**Minimum direct gap, mean nearest-neighbour distance, maximum zone-centre phonon frequency without LO shift and minimum optical phonon frequency for crystals of space group P4mm that contain oxygen: calculated values**

The table below gives the minimum direct gap, mean nearest-neighbour distance, maximum zone-centre phonon frequency without LO shift and minimum optical phonon frequency of 8 crystals of space group P4mm that contain oxygen, as calculated with PBE in Quantum ESPRESSO 7.5.

<table>
<tr><th>crystal</th><th>minimum direct gap (eV)</th><th>mean nearest-neighbour distance (Å)</th><th>max. phonon at Γ, no LO shift (cm⁻¹)</th><th>min. optical phonon at Γ (cm⁻¹)</th></tr>
<tr><td>TiPbSO2</td><td>1.526</td><td>2.156</td><td>444.1</td><td>81.95</td></tr>
<tr><td>PbZrO3</td><td>2.713</td><td>2.146</td><td>535.5</td><td>-52.23</td></tr>
<tr><td>CaZrO3</td><td>3.994</td><td>2.095</td><td>585.5</td><td>71.19</td></tr>
<tr><td>Ba2TiPbO6</td><td>1.259</td><td>2.158</td><td>683.0</td><td>49.04</td></tr>
<tr><td>CaTiO3</td><td>2.995</td><td>1.956</td><td>719.4</td><td>138.76</td></tr>
<tr><td>MgTiO3</td><td>3.243</td><td>1.883</td><td>820.2</td><td>103.24</td></tr>
<tr><td>CsNbO3</td><td>2.594</td><td>2.130</td><td>839.6</td><td>79.95</td></tr>
<tr><td>TiGeO3</td><td>2.695</td><td>1.916</td><td>840.4</td><td>-95.57</td></tr>
</table>

The mean nearest-neighbour distance ranges from 1.883 Å for MgTiO3 to 2.158 Å for Ba2TiPbO6. Where the minimum direct gap is larger, the mean nearest-neighbour distance is mostly smaller. An exception is seen with CaZrO3 and TiGeO3: CaZrO3 has the larger minimum direct gap (3.994 eV against 2.695 eV), yet its mean nearest-neighbour distance (2.095 Å) is larger than that of TiGeO3 (1.916 Å).

A remark on the phonon table: imaginary frequencies are shown as negative numbers. Such a frequency is taken to mean that the structure is not stable as it stands.